# Effective electron mass, elastic constant C12 and effective hole mass for a set of crystals of three elements

Here we present effective electron mass, elastic constant C12 and effective hole mass for 8 crystals of three elements, all calculated with PW91 in SIESTA.

\begin{tabular}{lrrrr}
\hline
crystal & structure & electron mass (mₑ) & C12 (GPa) & hole mass (mₑ) \\
\hline
ScAlO3 & R3c & 3.362 & 160.58 & 1.121 \\
HfNiSi & half-Heusler & 0.650 & 101.07 & 0.708 \\
ScInO3 & R3c & 0.392 & 138.59 & 1.725 \\
RbAgCl2 & P-3m1 & 0.372 & 22.76 & 1.610 \\
NaLiS & half-Heusler & 0.328 & 17.07 & 0.899 \\
CaGa2Se4 & I-4 & 0.245 & 18.46 & 1.916 \\
Al3P2N & I-4m2 & 0.216 & 45.80 & 0.361 \\
LiBiTe2 & R-3m & 0.162 & 18.81 & 0.795 \\
\hline
\end{tabular}

In this set, the elastic constant C12 spans 17.07 GPa (NaLiS) to 160.58 GPa (ScAlO3). As a general tendency, the effective electron mass is larger in crystals whose elastic constant C12 is higher. For Al3P2N and NaLiS the pattern is reversed: Al3P2N leads in elastic constant C12 (45.80 GPa against 17.07 GPa), yet its effective electron mass is smaller (0.216 mₑ against 0.328 mₑ).